**Selenium-doped crystals that contain oxygen: change in volume per atom and maximum gap near the Fermi level**

For 7 selenium-doped crystals that contain oxygen, the change in volume per atom and maximum gap near the Fermi level were calculated with r2SCAN+rVV10 using the unnamed plane-wave code, and the results are collected in the table below.

| crystal | crystal structure | defect | change in volume (%) | max. gap near the Fermi level (eV) |
|---|---|---|---|---|
| Ba2In2O5 | Ima2 | Se-doped, cell of 36 atoms | 4.3 | 1.18 |
| Y3BiO3 | C2/m | Se-doped, cell of 28 atoms | 4.3 | 0.43 |
| ZnAl2O4 | spinel | Se-doped, cell of 28 atoms | 3.9 | 2.23 |
| Sr3Ti2O7 | I4/mmm | Se-doped, cell of 48 atoms | 3.7 | 1.68 |
| Sc2O3 | C2/m | Se-doped, cell of 45 atoms | 3.3 | 2.95 |
| LiNbO3 | R3c | Se-doped, cell of 40 atoms | 2.5 | 1.74 |
| Sc2Ge2O7 | C2/m | Se-doped, cell of 33 atoms | 1.7 | 3.73 |

The maximum gap near the Fermi level ranges from 0.43 eV for Se-doped Y3BiO3 up to 3.73 eV for Se-doped Sc2Ge2O7. Taken as a whole, the table suggests that a smaller change in volume per atom usually accompanies a larger maximum gap near the Fermi level. An exception is Se-doped ZnAl2O4 compared with Se-doped Sr3Ti2O7: although the maximum gap near the Fermi level of Se-doped ZnAl2O4 is larger (2.23 eV against 1.68 eV), its change in volume per atom is larger (3.9 % against 3.7 %).